This table holds change in volume per atom, density of states near the Fermi level and distance to the site's neighbours of 8 point defects in crystals that contain tellurium. None of it is measured. I calculated everything with PBE+D3(BJ) in VASP.

| crystal | crystal structure | defect | change in volume (%) | DOS within 0.4 eV of the Fermi level (states/eV per atom) | mean distance to neighbours (Å) |
|---|---|---|---|---|---|
| WMo3Te8 | Pm | 12.5% Sb | -1.20 | 0.3 | 2.82 |
| Hf2TeSe3 | P-3m1 | 5.56% N | -2.06 | 0.2 | 2.05 |
| GaTe | P6_3/mmc | Ge-doped, cell of 32 atoms | 0.09 | 0.1 | 2.69 |
| Hf2Te2SeS | P3m1 | Zr-doped, cell of 36 atoms | 0.02 | 0.2 | 2.87 |
| Y2Te5 | Cmcm | P-doped, cell of 28 atoms | -1.46 | 0.3 | 3.08 |
| ZnCu5Te2S4 | P3m1 | 25% P | -0.35 | 0.5 | 2.22 |
| ZrTe2 | CdI2 type | Br-doped, −0.75% biaxial strain in the (0001) plane, cell of 27 atoms | 0.23 | 0.4 | 2.80 |
| MoTeSe | Pmn2_1 | 12.5% As | -1.75 | 0.3 | 2.55 |

In this table the change in volume per atom does not follow the density of states near the Fermi level in any clear way. Of all entries, ZnCu5Te2S4 with 25% P has the highest density of states near the Fermi level (0.5 states/eV per atom) and Ge-doped GaTe the lowest (0.1 states/eV per atom).